**Crystals that contain oxygen: calculated minimum optical phonon frequency and elastic constant C11**

The following table gathers calculated values of the minimum optical phonon frequency and elastic constant C11 for 10 crystals that contain oxygen. All of them come from r2SCAN calculations carried out in the unnamed code.

```
crystal,structure,min. optical phonon at Γ (cm⁻¹),C11 (GPa)
VO2,rutile,-292,324.11
MgHf2ZnO6,R3,116,308.56
BaScBO3F2,P-62c,78,126.05
YGa2InO6,P-3m1,94,275.03
ScGa3O6,R3,165,374.75
Ga2InCuO4,P-6m2,54,271.24
LaAlO3,cubic perovskite,157,362.47
MgZn3O4,P3m1,74,209.09
SnSiO4,F-43m,-115,132.88
CaNbO3,cubic perovskite,-86,386.06
```

In this table, the minimum optical phonon frequency and the elastic constant C11 show no clear relation to each other.

Where the table lists a negative frequency, the mode is in fact imaginary. Such a mode indicates that the structure is not stable in this form.